This entry records the band gap, density, longitudinal speed of sound and Debye temperature of 14 crystals of space group Cm. The values came from r2SCAN calculations run in VASP.

```
crystal         band gap (eV)  density (g/cm³)  longitudinal speed of sound (km/s)  elastic Debye temperature (K)
YScC3N6                   2.4              3.2                               7.556                          578.2
Si6GeSn                   0.6              3.4                               6.952                          492.6
Mg4Te3S                   2.5              3.5                               4.181                          220.0
AlIn2AsP2                 1.4              4.4                               5.240                          332.7
Si2GeO6                   5.0              4.8                               9.381                          866.4
GaIn2AsP2                 0.8              4.9                               4.941                          316.2
In2CdSnAsP3               0.7              5.0                               4.632                          282.4
Al2GaCd3As3Se3            1.3              5.0                               4.468                          269.1
B3SbAsP                   0.8              5.0                               7.779                          676.4
Ga3SbAsP                  0.8              5.1                               5.051                          342.3
AlGa2Cd3As3Se3            1.0              5.2                               4.354                          263.6
In3SbAsP                  0.0              5.4                               4.159                          245.6
Ag2HgSiTe3S               0.6              6.1                               2.811                          154.0
GaAgHg2Se3S               0.2              6.7                               3.322                          173.1
```

- A higher Debye temperature tended to go with a higher longitudinal speed of sound in this table.
- Ga3SbAsP and AlIn2AsP2 were one exception. Although Ga3SbAsP had the higher Debye temperature (342.3 K, against 332.7 K for AlIn2AsP2), its longitudinal speed of sound of 5.051 km/s was lower than the 5.240 km/s of AlIn2AsP2.
- Mean longitudinal speed of sound: 3.438 km/s for the 3 crystals that contain sulfur, 5.865 km/s for the others.